Longitudinal speed of sound and bulk modulus across crystals of four elements

Each row holds one of 17 crystals of four elements, with its longitudinal speed of sound and bulk modulus as calculated by SevenNet-0 in SevenNet.

| crystal | structure | longitudinal speed of sound (km/s) | bulk modulus (GPa) |
|---|---|---|---|
| TiTaNb2Co8 | P3m1 | 5.365 | 212.27 |
| Hf2TiSi3C6 | P31m | 6.714 | 192.54 |
| Li2TaPO6 | R3 | 7.385 | 173.61 |
| LuSc2AlO6 | P-6m2 | 6.950 | 166.20 |
| AlGa2Cu3O6 | C2/m | 6.329 | 157.35 |
| Zr3Co3SiGe2 | P-6 | 5.445 | 154.64 |
| Zr4HfP3C2 | R-3m | 6.187 | 150.31 |
| Ca2VFeO6 | P4/mmm | 7.683 | 145.83 |
| AlInCo2Cu2 | P3m1 | 4.919 | 131.60 |
| ZrHfPb2O6 | R3m | 4.675 | 121.08 |
| AlGaIn2O6 | Cm | 5.222 | 107.23 |
| Sr2SnPbO6 | P4mm | 5.156 | 104.97 |
| ScTiBi2O6 | R3 | 4.415 | 97.70 |
| Zr3Hf2NbZn6 | Cmm2 | 3.262 | 72.21 |
| TiSnPb2O6 | Pmm2 | 3.730 | 62.97 |
| Mg3HgSeS3 | P3m1 | 4.274 | 47.18 |
| AlGa3In2Sb6 | P3m1 | 3.349 | 39.62 |

In most cases, a crystal whose longitudinal speed of sound is higher also has a higher bulk modulus. The tendency does not hold for Ca2VFeO6 and TiTaNb2Co8. Although Ca2VFeO6 has a higher longitudinal speed of sound (7.683 km/s, against 5.365 km/s for TiTaNb2Co8), its bulk modulus of 145.83 GPa is lower than the 212.27 GPa of TiTaNb2Co8. Averaged over the 3 crystals that contain cobalt, the bulk modulus comes to 166.17 GPa. The other crystals give a mean of 117.06 GPa.